### Calculated volume per atom, density and formation energy for crystals of three elements

For 10 crystals of three elements, volume per atom, density and formation energy were computed at the optB86b-vdW level with VASP, as listed below.

```
crystal          structure  volume per atom (Å³)  density (g/cm³)  formation energy (eV/atom)
GePbAs2              I-42d                26.085            6.838                       0.106
VW2Si6                Fmmm                13.365            8.105                      -0.353
Sc4Al3Ru             Im-3m                18.246            4.116                      -0.513
Mo2TeSe3             P-3m1                21.627            7.120                      -0.556
Sn4PbS5             I4/mmm                24.723            5.658                      -0.613
BaNi2As2            I4/mmm                19.777            6.794                      -0.694
Zr4CN3                C2/m                12.240            7.104                      -1.773
Hf4CN3               Pm-3m                11.726           13.595                      -1.799
TaVO5               P2_1/m                13.004            5.690                      -2.714
CaTiO3    cubic perovskite                11.516            3.920                      -3.350
```

As a rule, the entries with larger volumes per atom also show higher formation energies. The trend breaks for Sn4PbS5 and VW2Si6. Although the volume per atom of Sn4PbS5 is larger, at 24.723 Å³ against 13.365 Å³, its formation energy of -0.613 eV/atom is lower than the -0.353 eV/atom of VW2Si6. Of all entries, GePbAs2 reaches the highest formation energy (0.106 eV/atom), while CaTiO3 has the lowest (-3.350 eV/atom).